### Calculated minimum optical phonon frequency, formation energy and mean nearest-neighbour distance for crystals of three elements

Here we have 13 crystals of three elements, and the table gives their minimum optical phonon frequency, formation energy and mean nearest-neighbour distance as we calculate them with MACE-MPA-0 in MACE.

```
crystal     structure  min. optical phonon at Γ (cm⁻¹)  formation energy (eV/atom)  mean nearest-neighbour distance (Å)
Li6CS           P-6m2                           129.25                     -0.2963                                 2.19
Ni2AsP           C2/m                            65.42                     -0.3533                                 2.32
PdPtGe2          P4mm                            70.17                     -0.3795                                 2.55
Co2Pt3Si10     I4/mmm                            16.05                     -0.4222                                 2.39
TiTa5Ru6         P2/m                           -72.50                     -0.4272                                 2.66
Pt6Si2Ge         P31m                           -55.05                     -0.5144                                 2.45
ScInN2           Pmm2                            84.02                     -0.8214                                 2.27
Hf2V2N3           R3m                            75.67                     -1.2516                                 2.13
Hf2TeS3          Ima2                            45.08                     -1.3802                                 2.60
Hf3CN2         I4/mmm                           109.95                     -1.6181                                 2.25
Ta3SnO6      P6_3/mcm                           -42.09                     -2.2353                                 2.16
ScAl3O6            Cm                           122.89                     -3.1927                                 1.88
ZrHf3O8            P1                           109.85                     -3.6565                                 2.08
```

The table shows a clear tendency. Crystals whose mean nearest-neighbour distance is larger mostly have a minimum optical phonon frequency that is lower. Not every pair follows it. PdPtGe2 has a mean nearest-neighbour distance of 2.55 Å and Ta3SnO6 one of 2.16 Å, but the minimum optical phonon frequency of PdPtGe2 is 70.17 cm⁻¹, which is higher than the -42.09 cm⁻¹ of Ta3SnO6. Of all these crystals, TiTa5Ru6 shows the lowest minimum optical phonon frequency at -72.50 cm⁻¹, while Li6CS reaches 129.25 cm⁻¹, the highest minimum optical phonon frequency here. The table lists the phonon frequencies, and a minus sign marks an imaginary one. Any imaginary frequency tells us this form of the structure is unstable.